Below you will find 9 films that contain antimony, each with its surface energy and mean nearest-neighbour distance. These numbers were calculated, not measured: the method is PET-OMat-S, and the program is UPET.

| crystal | crystal structure | film | surface energy (J/m²) | mean nearest-neighbour distance (Å) |
|---|---|---|---|---|
| TaCoSb(110) | half-Heusler | 4.2 Å | 1.16 | 2.4141 |
| CoSbS(100) | Pmn2_1 | 9.1 Å | 0.95 | 2.2702 |
| FeSb2(010) | Pnnm | 16.1 Å | 0.88 | 2.5661 |
| BaMg2Sb2(10-11) | P-3m1 | 14.9 Å | 0.57 | 2.9727 |
| Al3GaSb3As(11-20) | R3m | 10.8 Å | 0.51 | 2.5979 |
| Al2Ga3Sb5(11-20) | R3m | 4.4 Å | 0.41 | 2.6410 |
| Al2InSb3(11-20) | P3m1 | 4.5 Å | 0.38 | 2.6802 |
| Al3In2Sb5(11-20) | R3m | 4.5 Å | 0.37 | 2.6880 |
| GeSb(001) | rock salt | 14.3 Å | 0.27 | 2.8321 |

The largest mean nearest-neighbour distance belongs to BaMg2Sb2(10-11) (2.9727 Å), and the smallest to CoSbS(100) (2.2702 Å). Crystals with a larger mean nearest-neighbour distance mostly have a lower surface energy. Here is one case that does not fit: the mean nearest-neighbour distance is 2.9727 Å for BaMg2Sb2(10-11) and 2.6802 Å for Al2InSb3(11-20), while the surface energy is 0.57 J/m² for BaMg2Sb2(10-11) and 0.38 J/m² for Al2InSb3(11-20), so BaMg2Sb2(10-11) has the higher surface energy of the two.